For this comparison I took 16 crystals of four elements and calculated their formation energy and mean nearest-neighbour distance with rev-vdW-DF2, using VASP. I include the mean atomic mass for reference. It depends only on the formula.

| crystal | formation energy (eV/atom) | mean nearest-neighbour distance (Å) | mean atomic mass (u) |
|---|---|---|---|
| GaB4As2N3 (Cm) | -0.2022 | 1.60 | 30 |
| WSiBi2O8 (Pm) | -1.9726 | 1.80 | 63 |
| CdNiGe2O4 (Cm) | -1.0507 | 1.95 | 48 |
| Al4B2P3N3 (P3m1) | -0.5025 | 1.96 | 22 |
| HfSi4Ge2C3 (R3m) | 0.0393 | 2.10 | 47 |
| FeCuSO (P4/nmm) | -0.5130 | 2.16 | 42 |
| NiSnCl2O2 (Pmm2) | -1.1411 | 2.18 | 47 |
| Fe3Cu3Se5S (P3m1) | -0.0916 | 2.33 | 65 |
| TaReMo2S8 (P2/m) | -0.7636 | 2.43 | 68 |
| TaW2SnS8 (P3m1) | -0.7668 | 2.48 | 77 |
| W2Te2SeS (P3m1) | -0.3502 | 2.58 | 122 |
| ReWTe3S (P3m1) | -0.0393 | 2.62 | 131 |
| NbSnTe2Se2 (P2/m) | -0.3951 | 2.72 | 104 |
| GaInTeSe2 (P3m1) | -0.3388 | 2.74 | 94 |
| GeAs2Te5C (P3m1) | 0.4417 | 2.75 | 97 |
| TaNbW2Te8 (P-6m2) | -0.2038 | 2.77 | 139 |

TaNbW2Te8 has the largest mean nearest-neighbour distance here (2.77 Å), while GaB4As2N3 sits at the other end with 1.60 Å. I see a general tendency for the mean atomic mass to be higher when the mean nearest-neighbour distance is larger. It is a tendency, not a law. The rule does not hold for FeCuSO compared with WSiBi2O8. Its mean nearest-neighbour distance is larger (2.16 Å versus 1.80 Å), but its mean atomic mass is lower (42 u versus 63 u).